The table contains 14 silicon-doped crystals that contain nitrogen together with their distance to the site's neighbours and change in volume per atom, which were calculated with MACE-MPA-0 in MACE 0.3.16.

| crystal | crystal structure | defect | mean distance to neighbours (Å) | change in volume (%) |
|---|---|---|---|---|
| AlBN2 | P-4m2 | Si-doped, −1% biaxial strain in the (001) plane, cell of 32 atoms | 1.744 | -0.742 |
| Al3BN4 | P-43m | Si-doped, cell of 32 atoms | 1.778 | 2.153 |
| GaAlN2 | Pmc2_1 | Si-doped, cell of 32 atoms | 1.794 | -1.079 |
| AlGa4N5 | R3m | Si-doped, cell of 40 atoms | 1.802 | -0.866 |
| Ga3InN4 | P3m1 | Si-doped, cell of 32 atoms | 1.829 | -0.988 |
| Sc2AlN3 | P-3m1 | Si-doped, cell of 24 atoms | 2.037 | -1.132 |
| Al3Ga3As2N4 | Cm | Si-doped, cell of 24 atoms | 2.366 | 4.178 |
| Ta2Nb3CN4 | P3m1 | Si-doped, cell of 40 atoms | 2.401 | 2.192 |
| Sc3AlN4 | Pm-3m | Si-doped, cell of 32 atoms | 2.407 | 3.877 |
| MgScGaSnN4 | Pm | Si-doped, +3.6% biaxial strain in the (100) plane, cell of 32 atoms | 2.445 | 3.052 |
| Y2ScAlN4 | R-3m | Si-doped, cell of 32 atoms | 2.504 | 8.467 |
| Sc3InN4 | P4/mmm | Si-doped, −2.4% biaxial strain in the (001) plane, cell of 32 atoms | 2.516 | 5.528 |
| YSc3InN5 | R3m | Si-doped, cell of 30 atoms | 2.536 | 3.823 |
| TiHgN2 | P3m1 | Si-doped, cell of 36 atoms | 2.537 | 2.843 |

I found that a larger change in volume per atom usually went together with a larger distance to the site's neighbours. This did not hold for Si-doped AlBN2 and Si-doped Sc2AlN3. The change in volume per atom of Si-doped AlBN2 was larger, -0.742 % against -1.132 %, yet its distance to the site's neighbours was smaller, 1.744 Å against 2.037 Å. Although the change in volume per atom of Si-doped Al3BN4 (2.153 %) was very close to that of Si-doped Ta2Nb3CN4 (2.192 %), the distance to the site's neighbours was clearly different: 1.778 Å for Si-doped Al3BN4 and 2.401 Å for Si-doped Ta2Nb3CN4. The mean distance to the site's neighbours was 2.407 Å for the 6 crystals that contain scandium and 2.031 Å for the remaining ones. Si-doped TiHgN2 came out with the largest distance to the site's neighbours, 2.537 Å, and Si-doped AlBN2 with the smallest distance to the site's neighbours, 1.744 Å.